# Minimum direct gaps for a set of crystals that contain oxygen

Calculations with LDA, carried out in SIESTA 5.4.2, give the minimum direct gaps of the 9 crystals that contain oxygen listed below. Before these calculations, all structures were relaxed with r2SCAN. No calculation is needed for the mean atomic mass, which is given by the formula.

| crystal | minimum direct gap (eV) | mean atomic mass (u) |
|---|---|---|
| TiGeO4 (Pmc2_1) | 2.83 | 30.75 |
| Hf2NbIrO8 (Cmm2) | 0.56 | 64.17 |
| Y2Si2O7 (C2/m) | 4.72 | 31.45 |
| Zr3SiO8 (Pmmm) | 1.28 | 35.81 |
| BaCaZr2O6 (P4/mmm) | 3.41 | 45.59 |
| Nb2O5 (Pbam) | 2.48 | 37.97 |
| BaZr2PbO6 (Pmm2) | 3.41 | 62.30 |
| SrHfO3 (R-3) | 4.57 | 62.82 |
| Zr4HfO10 (Immm) | 3.36 | 46.89 |

As far as this table shows, the minimum direct gap cannot be told from the mean atomic mass.